Listed below are 13 crystals of space group I4/mmm. For each, the Poisson's ratio, maximum zone-centre phonon frequency without LO shift and c-axis Drude plasma energy were obtained by calculation with PBEsol in the unnamed code.

```
crystal,Poisson's ratio,"max. phonon at Γ, no LO shift (cm⁻¹)",c-axis Drude plasma energy (eV)
TiAl4Cu,0.273,412.4,4.89
Sc2PC2,0.208,913.7,5.50
Sn,0.392,196.7,11.11
TaAl2Ru,0.368,336.6,6.12
Cu2AgPt,0.365,227.1,7.10
TiW2,0.370,266.6,4.67
Ta2CuRu,0.381,223.0,5.53
ZrV2C3,0.223,719.0,5.07
Ta3Pd2,0.361,186.9,3.69
TiNbAl2,0.303,315.2,5.11
NbRu2,0.372,233.7,3.92
TaPt2,0.378,178.2,4.32
ZrTiGe,0.314,273.0,3.12
```

The highest Poisson's ratio in the table belongs to Sn, with 0.392, and the lowest to Sc2PC2, with 0.208. The Poisson's ratio and the maximum zone-centre phonon frequency without LO shift tend to move in opposite directions across the table.

The tendency does not hold for NbRu2 and Ta3Pd2. With a Poisson's ratio of 0.372, NbRu2 exceeds Ta3Pd2 (0.361), but the maximum zone-centre phonon frequency without LO shift of NbRu2, 233.7 cm⁻¹, is higher than that of Ta3Pd2, 186.9 cm⁻¹. The tendency is also violated by Sn relative to TaPt2. With 0.392, the Poisson's ratio of Sn is higher than the 0.378 of TaPt2, whereas the maximum zone-centre phonon frequency without LO shift of Sn is higher, at 196.7 cm⁻¹ against 178.2 cm⁻¹. Averaged over the 4 crystals that contain tantalum, the Poisson's ratio is 0.372, compared with 0.313 for the others.